# The elastic constant C12, lattice parameter c, effective electron mass and band gap of crystals of space group P31m that contain nitrogen

This table brings together 7 crystals of space group P31m that contain nitrogen and reports their elastic constant C12, lattice parameter c, effective electron mass and band gap, which we compute with r2SCAN in the unnamed plane-wave code.

```
crystal     C12 (GPa)  c (Å)  electron mass (mₑ)  band gap (eV)
In5BN6            119  5.426               0.064          0.423
AlIn5N6           114  5.596               0.079          0.609
ScIn5N6           114  5.671               0.151          0.987
ScAl2In3N6        124  5.444               0.214          1.707
Sc6AsN5           116  5.411               1.043          2.143
Al6AsN5           116  5.191               0.283          3.462
Al5GaN6           137  5.019               0.300          4.404
```

As a rule, the crystals with the higher elastic constant C12 show the smaller lattice parameter c. Compare ScAl2In3N6 with Al6AsN5: the elastic constant C12 of ScAl2In3N6, 124 GPa, exceeds that of Al6AsN5, 116 GPa, yet the lattice parameter c of ScAl2In3N6, 5.444 Å, is larger than the 5.191 Å of Al6AsN5.